The table below lists minimum direct gaps for 13 crystals of three elements, calculated with HSE06+D3(BJ) in VASP. Before the calculations, each structure was relaxed with PBEsol. Mean atomic mass comes directly from the chemical formula, not from the calculations.

```
crystal	structure	minimum direct gap (eV)	mean atomic mass (u)
CuBiTe2	Pnma	1.12	131.93
CsPbBr3	cubic perovskite	2.09	115.96
RbAgI2	P-3m1	3.50	111.78
GaInSb2	P-4m2	0.46	107.02
RbAgBr2	P-3m1	3.68	88.29
SnPbC2	P-4m2	0.51	87.48
CsKBr2	P-3m1	5.55	82.95
RbAgCl2	P-3m1	4.18	66.06
K3BiO3	P2_13	4.52	53.47
Ca3SbN	Pm-3m	1.09	51.20
Ga2PN	P-4m2	0.33	46.11
Na3BrCl2	P-6m2	5.22	36.63
Na2CuCl3	P-3m1	3.66	35.98
```

Across these crystals, mean atomic mass and minimum direct gap vary without a clear connection. Minimum direct gap is largest for CsKBr2 (5.55 eV) and smallest for Ga2PN (0.33 eV). RbAgBr2 (mean atomic mass 88.29 u, minimum direct gap 3.68 eV) and SnPbC2 (mean atomic mass 87.48 u, minimum direct gap 0.51 eV) match closely in mean atomic mass but not in minimum direct gap. In the series RbAgCl2 4.18 eV, RbAgBr2 3.68 eV, RbAgI2 3.50 eV, only one element changes, and minimum direct gap decreases at every step.